# Heat capacity at 300 K, linear thermal expansion coefficient at 300 K, density of states near the Fermi level and entropy at 298 K for crystals that contain lithium

This table holds calculated heat capacity at 300 K, linear thermal expansion coefficient at 300 K, density of states near the Fermi level and entropy at 298 K for 10 crystals that contain lithium. The method is PBEsol, and the program is VASP 6.6.1.

```
crystal,structure,isobaric heat capacity at 300 K (J/(K·mol of atoms)),linear thermal expansion at 300 K (×10⁻⁶/K),DOS within 0.2 eV of the Fermi level (states/eV per atom),entropy at 298 K (J/(K·mol of atoms))
Li3In2,R-3m,23.5,27,0.208,32
LiGa,Fd-3m,23.3,27,0.181,29
LiZn3,P6_3/mmc,23.9,24,0.243,33
Li2CuSn,F-43m,23.0,22,0.254,29
Li2PdSb,F-43m,23.2,18,0.307,31
LiInSn,half-Heusler,24.3,17,0.067,39
Li2AlPd,F-43m,22.1,17,0.366,25
Li2GaPt,F-43m,22.4,16,0.335,28
LiNi2Si,Heusler,21.5,12,0.569,22
LiOsO3,R3c,19.4,9,0.541,18
```

As density of states near the Fermi level rises, heat capacity at 300 K mostly falls. Against this tendency, the density of states near the Fermi level of LiZn3 exceeds that of LiGa (0.243 states/eV per atom against 0.181 states/eV per atom), while its heat capacity at 300 K is higher: 23.9 J/(K·mol of atoms) against 23.3 J/(K·mol of atoms).